Crystals of space group R3: elastic constant C11, elastic constant C13, transverse speed of sound and bulk modulus

Elastic constant C11, elastic constant C13, transverse speed of sound and bulk modulus were calculated for 15 crystals of space group R3 with SevenNet-0 in SevenNet 0.13.0 and are collected below.

```
crystal,C11 (GPa),C13 (GPa),transverse speed of sound (km/s),bulk modulus (GPa)
Li2TaBiO6,162,57,2.907,90.40
La2RuBiO6,166,80,1.601,88.82
Zr3Ge3N8,168,140,2.535,144.40
TaMnMoP3,181,155,2.539,162.02
ScAlBi2O6,207,46,2.563,102.38
Ti2FeNiO6,214,87,2.390,130.94
LiHf2InO6,215,59,2.590,107.11
ScAlSnPbO6,247,76,2.964,134.37
GaAgSn2O6,249,85,2.604,138.76
Ni3SeO6,264,92,3.461,152.96
Y3AlO6,269,87,3.617,140.80
Li2TaPO6,301,124,4.333,173.61
LuSc2AlO6,309,117,3.808,180.30
ZrHf3W2N6,355,161,2.794,244.30
HfZn2SiO6,394,150,3.658,223.96
```

Of all entries, Li2TaPO6 has the highest transverse speed of sound and La2RuBiO6 the lowest (4.333 km/s and 1.601 km/s). Where the transverse speed of sound is higher, the elastic constant C11 is mostly higher too. Li2TaBiO6 vs Ti2FeNiO6: the transverse speed of sound of Li2TaBiO6 is higher (2.907 km/s vs 2.390 km/s), its elastic constant C11 lower (162 GPa vs 214 GPa). Contrary to the trend. The 3 crystals that contain bismuth average 2.357 km/s in transverse speed of sound. The others average 3.108 km/s. Y3AlO6 and HfZn2SiO6 match closely in transverse speed of sound (3.617 km/s vs 3.658 km/s) while differing in elastic constant C11 (269 GPa vs 394 GPa). Calculations like these say nothing about whether each crystal can actually be made. Some of them exist only on paper.